**Calculated elastic constant C33, elastic constant C12 and mean nearest-neighbour distance of crystals of space group R-3m**

Calculations with rigid-ion Morse in LAMMPS provided the elastic constant C33, elastic constant C12 and mean nearest-neighbour distance of 18 crystals of space group R-3m, which are presented in the following table.

```
crystal     C33 (GPa)  C12 (GPa)  mean nearest-neighbour distance (Å)
AlCuO2         779.72     107.01                                1.859
Zr4GeO10       441.04     188.36                                2.130
Zr3GeO8        437.78     191.70                                2.114
MgZn4O5        345.61     113.33                                2.089
Mg3ZnSi2O8     337.48     121.54                                1.766
Co2Ni3O5       328.79     108.36                                2.104
Mg4Zn3O7       327.78     108.13                                2.100
Mg3Zn2O5       326.46     107.73                                2.101
Mg3ZnO4        319.62     105.55                                2.108
Mg4ZnO5        317.36     104.80                                2.111
MgCoO2         304.70      99.79                                2.120
Mg2Sc3AlO8     291.50     124.85                                2.001
SrZn3O4        289.23     105.10                                2.170
Mn3Co2O5       255.95      88.36                                2.171
Ca3Zn2O5       245.03     113.27                                2.243
Ca4ZnO5        209.98     103.93                                2.319
TiSiO4         198.88      75.13                                1.675
SrCaO2         147.02      54.09                                2.451
```

In the majority of cases, the crystals of higher elastic constant C33 are also those of higher elastic constant C12. An exception is AlCuO2. Its elastic constant C33 (779.72 GPa) is higher than that of Mg2Sc3AlO8 (291.50 GPa), yet its elastic constant C12, 107.01 GPa, is lower than the 124.85 GPa of Mg2Sc3AlO8. With an elastic constant C12 of 191.70 GPa, Zr3GeO8 stands at the top of the set. SrCaO2 stands at the bottom, with 54.09 GPa.